**Table of Debye temperature and maximum zone-centre phonon frequency without LO shift for crystals that contain gold**

The table holds calculated Debye temperature and maximum zone-centre phonon frequency without LO shift. It covers 11 crystals that contain gold. The calculations used MACE-MPA-0+D3(BJ) in MACE.

```
crystal,structure,elastic Debye temperature (K),"max. phonon at Γ, no LO shift (cm⁻¹)"
LiAuO,I4/mmm,258.51,628
LaAlAu2O4,C2/m,278.09,640
In2CuAuO4,C2/m,281.60,575
KLaAu4O8,I-4,271.61,601
CsLaAu4O8,I-4,255.88,609
NbAu3Te3Se,R3m,143.72,242
AlGaAu2O4,R-3m,368.91,642
Au2HgSiTe4,I-42m,114.71,295
NaLaAu4O8,I-4,269.39,600
Rb3AuO2,R-3c,152.95,487
NbAu3Se4,P-43m,133.06,212
```

The maximum zone-centre phonon frequency without LO shift and the Debye temperature tend to rise together. A higher maximum zone-centre phonon frequency without LO shift usually comes with a higher Debye temperature. Not every pair fits. For LiAuO the maximum zone-centre phonon frequency without LO shift is 628 cm⁻¹ and the Debye temperature is 258.51 K. For In2CuAuO4 they are 575 cm⁻¹ and 281.60 K. The Debye temperature of LiAuO is lower, although its maximum zone-centre phonon frequency without LO shift is higher. Of the crystals listed, 8 contain oxygen. Mean Debye temperature: 267.12 K. Mean for the remainder: 130.50 K.